The following table gathers calculated mean nearest-neighbour distance and band gap for 11 sheets that contain chlorine. The calculations were performed in GPAW 26.7.0 at the PBE+D3(BJ) level.

| crystal | form | mean nearest-neighbour distance (Å) | band gap (eV) |
|---|---|---|---|
| ZnCl2 | 5 layers | 2.2875 | 3.9 |
| NiCl2 | 3 layers | 2.3857 | 1.1 |
| TiCl3 | 2 layers | 2.4130 | 0.0 |
| NiBrCl | turned 180°, Cl over Br | 2.4450 | 0.4 |
| LuVAs2Cl2 | single layer | 2.4504 | 0.5 |
| ZnCdCl4 | 3 layers | 2.5084 | 3.8 |
| Li2Mo6P3Cl3 | single layer | 2.5094 | 0.2 |
| YScCl6 | single layer | 2.5139 | 4.2 |
| CdHgPCl | single layer | 2.5464 | 0.0 |
| MgCdBr2Cl2 | 2 layers | 2.5986 | 3.5 |
| YInCl2 | turned 180°, Cl over In | 2.7441 | 0.0 |

The mean nearest-neighbour distance is largest for YInCl2, with 2.7441 Å, and smallest for ZnCl2, with 2.2875 Å. No evident connection between the band gap and the mean nearest-neighbour distance emerges from these values.